We report mean nearest-neighbour distance and density of 14 crystals that contain aluminium, all computed with PBE+D4 using VASP.

| crystal | structure | mean nearest-neighbour distance (Å) | density (g/cm³) |
|---|---|---|---|
| AlSb | NiAs type | 2.84 | 5.38 |
| NaAlTe2 | I4/mcm | 2.84 | 4.55 |
| Li2ZnAl | F-43m | 2.66 | 3.05 |
| Li2ZnAl | Pmma | 2.63 | 3.02 |
| AlGa2As3 | Imm2 | 2.45 | 4.76 |
| GaAlAs2 | Pmc2_1 | 2.45 | 4.50 |
| Al2SeS | P-6m2 | 2.38 | 3.00 |
| Al2SeS | P6_3mc | 2.38 | 2.99 |
| Al5InN6 | P-3m1 | 2.06 | 5.17 |
| LaAlO3 | cubic perovskite | 2.05 | 6.56 |
| LaAl2BiO6 | R32 | 2.01 | 7.62 |
| GaAlN2 | Pmc2_1 | 1.90 | 4.76 |
| GaAl3N4 | P-4m2 | 1.90 | 4.03 |
| AlBN2 | P-3m1 | 1.66 | 2.27 |

Among these crystals, LaAl2BiO6 shows the highest density and AlBN2 the lowest, with 7.62 g/cm³ and 2.27 g/cm³. The density appears unrelated to the mean nearest-neighbour distance within this set.